The table below lists the mean nearest-neighbour distance and band gap of 17 crystals of space group P4/mmm that contain oxygen, all calculated with RPBE in SIESTA.

```
crystal    mean nearest-neighbour distance (Å)  band gap (eV)
ZnCdO2                                   2.305           0.00
Ca2ScAuO4                                2.256           0.00
Sr2TiNbO6                                2.163           0.00
W2MoO9                                   1.920           0.00
Mg2HfTiO6                                2.129           1.18
Cs2TaNbO6                                2.254           1.26
HfPbSO2                                  2.362           1.41
Na2TaNbO6                                2.163           1.54
MgZnO2                                   2.173           1.55
RbLaTi2O6                                2.146           1.68
BaSrTi2O6                                2.169           1.72
BaTi2PbO6                                2.175           1.77
Sr2TiSnO6                                2.165           1.78
KNaTa2O6                                 2.171           2.10
Ba2ZrTiO6                                2.221           2.13
RbLaZr2O6                                2.263           2.92
RbLaHf2O6                                2.249           3.32
```

Among these crystals, HfPbSO2 has the largest mean nearest-neighbour distance, at 2.362 Å, while W2MoO9 has the smallest mean nearest-neighbour distance, at 1.920 Å. The band gap does not follow the mean nearest-neighbour distance in any obvious way here. In the series RbLaTi2O6 2.146 Å, RbLaZr2O6 2.263 Å, RbLaHf2O6 2.249 Å, only one element changes, moving down its group, but the mean nearest-neighbour distance does not rise or fall steadily.

Measured band gaps are usually larger than those calculated with RPBE.